Below are elastic constant C13, shear modulus and elastic constant C11 of 7 crystals of three elements. We calculated them with VASP at the PBE level. Note on the mass column: these values come from the formulas, not from the calculations.

```
crystal  structure  C13 (GPa)  mean atomic mass (u)  shear modulus (GPa)  C11 (GPa)
CuInS2    P6_3/mmc      44.49                 60.62                14.33       70.2
NbMoN2       P-6m2     194.62                 54.22               139.98      562.1
HfNbN2       P-6m2     145.60                 74.85               163.74      530.9
Li2CuS2      P-4m2      27.85                 28.31                15.97       68.6
Ti2MoN3      P-3m1     232.44                 38.95               145.77      477.0
LiInSe      P4/mmm      -1.07                 66.91                11.97       48.2
Mg2PCl         R3m      12.98                 28.76                11.28       69.3
```

Of all entries, HfNbN2 has the highest shear modulus, 163.74 GPa. Mg2PCl has the lowest one, 11.28 GPa. The shear modulus tends to follow the elastic constant C13. Higher values of one mostly come with higher values of the other. An example against the trend: CuInS2 has an elastic constant C13 of 44.49 GPa, Li2CuS2 one of 27.85 GPa. The shear modulus of CuInS2 is 14.33 GPa, which is lower than 15.97 GPa for Li2CuS2.